**Data on films with (001) faces: mean nearest-neighbour distance, work function and net spin moment per atom**

Listed here are 6 films with (001) faces with their mean nearest-neighbour distance, work function and net spin moment per atom. All values were calculated with r2SCAN in the unnamed code.

| crystal | crystal structure | film | mean nearest-neighbour distance (Å) | work function (eV) | net moment per atom (μB) |
|---|---|---|---|---|---|
| FeNi(001) | Pmma | 8.6 Å | 2.431 | 4.595 | 1.869 |
| AlFe4Si2(001) | – | 10 Å, Si at the surface | 2.433 | 4.532 | 1.433 |
| AlIn2Fe4(001) | – | 10 Å, In at the surface | 2.536 | 3.997 | 1.403 |
| ZrTiCu(001) | – | 11 Å, Ti at the surface | 2.700 | 4.010 | 0.586 |
| Y4CrNi3(001) | – | 11 Å, Cr at the surface | 2.692 | 3.223 | 0.544 |
| Ni(001) | fcc | 21.1 Å | 2.442 | 4.963 | 0.748 |

On the whole, the mean nearest-neighbour distance runs against the work function, with a larger work function usually accompanied by a smaller mean nearest-neighbour distance. Compared with AlIn2Fe4(001), ZrTiCu(001) has the larger work function (4.010 eV against 3.997 eV), but its mean nearest-neighbour distance, 2.700 Å, is larger than the 2.536 Å of AlIn2Fe4(001). For work function, the extremes are Ni(001) with 4.963 eV and Y4CrNi3(001) with 3.223 eV.